Crystals of space group R3m: volume per atom, density of states near the Fermi level and Fermi velocity

Each row of the table belongs to one of 7 crystals of space group R3m and shows its volume per atom, density of states near the Fermi level and Fermi velocity, as the unnamed code calculates them with PBEsol.

| crystal | volume per atom (Å³) | DOS within 0.2 eV of the Fermi level (states/eV per atom) | mean Fermi velocity (×10⁵ m/s) |
|---|---|---|---|
| CuGeAsTe | 24.2 | 0.287 | 4.59 |
| NbVSiC | 12.6 | 0.908 | 3.48 |
| HfTiGe | 19.2 | 0.501 | 2.33 |
| HfNbCN | 11.3 | 0.325 | 6.78 |
| ZrNbCN | 11.5 | 0.328 | 6.77 |
| TiNbCN | 10.2 | 0.334 | 6.52 |
| LaZnGaPt | 20.9 | 0.630 | 3.88 |

The lowest Fermi velocity belongs to HfTiGe (2.33 ×10⁵ m/s), the highest Fermi velocity to HfNbCN (6.78 ×10⁵ m/s). When we move to crystals whose density of states near the Fermi level is higher, the Fermi velocity mostly becomes lower. ZrNbCN runs against this tendency: its density of states near the Fermi level is higher than that of CuGeAsTe (0.328 states/eV per atom against 0.287 states/eV per atom), yet its Fermi velocity is higher (6.77 ×10⁵ m/s against 4.59 ×10⁵ m/s). Splitting the table, we find a mean Fermi velocity of 6.69 ×10⁵ m/s for the 3 crystals that contain nitrogen and of 3.57 ×10⁵ m/s for all others.